Fermi velocity and density of states near the Fermi level across a set of crystals of two elements

In this section we turn to 15 crystals of two elements, whose Fermi velocity and density of states near the Fermi level were calculated with PBE using Elk 10.4.9 and are set out in the table below. Before these calculations were made, the structures had been relaxed with a different method, r2SCAN.

```
crystal,mean Fermi velocity (×10⁵ m/s),DOS within 0.2 eV of the Fermi level (states/eV per atom)
PdRu (R-3m),3.87,1.40
NbRh (Pmma),3.98,1.03
Ti2N (R-3m),2.92,0.84
LaCu2 (P6/mmm),5.32,0.63
Al2Mo (P6/mmm),3.96,0.55
InSb (P4/mmm),9.51,0.54
CuBi (rock salt),11.75,0.47
ReB (Cmcm),5.95,0.47
MoB (Cmcm),5.77,0.46
NaPb (CsCl type),11.80,0.42
CuSn (R-3m),11.90,0.37
Cu3Bi (Fm-3m),7.83,0.35
ScB2 (P6/mmm),5.95,0.31
Ag3Pt (Cu3Au type),8.46,0.29
BaC2 (P6/mmm),7.95,0.26
```

A tendency can be seen between the two properties, in that a higher Fermi velocity usually comes with a lower density of states near the Fermi level. Compare CuBi and ScB2. Although the Fermi velocity of CuBi is higher (11.75 ×10⁵ m/s against 5.95 ×10⁵ m/s), its density of states near the Fermi level (0.47 states/eV per atom) is higher than the 0.31 states/eV per atom of ScB2. With respect to Fermi velocity, NbRh and Al2Mo are almost alike, at 3.98 ×10⁵ m/s and 3.96 ×10⁵ m/s, yet the density of states near the Fermi level is 1.03 states/eV per atom for the one and 0.55 states/eV per atom for the other. Of the crystals listed, PdRu has the highest density of states near the Fermi level, 1.40 states/eV per atom, and BaC2 the lowest, at 0.26 states/eV per atom.